# Work function and mean nearest-neighbour distance of sheets that contain platinum

The table lists 6 sheets that contain platinum with their work function and mean nearest-neighbour distance. All values come from PBE calculations run in the unnamed code.

| crystal | work function (eV) | mean nearest-neighbour distance (Å) |
|---|---|---|
| TaPt3S8 | 5.13 | 2.4184 |
| CrPtSe4 | 5.52 | 2.5151 |
| HfPtTe2S2 | 4.56 | 2.5686 |
| CrPt3Se8 | 5.58 | 2.5218 |
| Ta3PtS8 | 5.10 | 2.4668 |
| Cr3PtSe8 | 5.49 | 2.5027 |

CrPt3Se8 has the largest work function here, 5.58 eV. HfPtTe2S2 has the smallest, 4.56 eV. The mean nearest-neighbour distance and the work function do not track each other here. Knowing one tells you little about the other. Take the 3 crystals that contain sulfur as one group. Their work function averages 4.93 eV. Everything else averages 5.53 eV.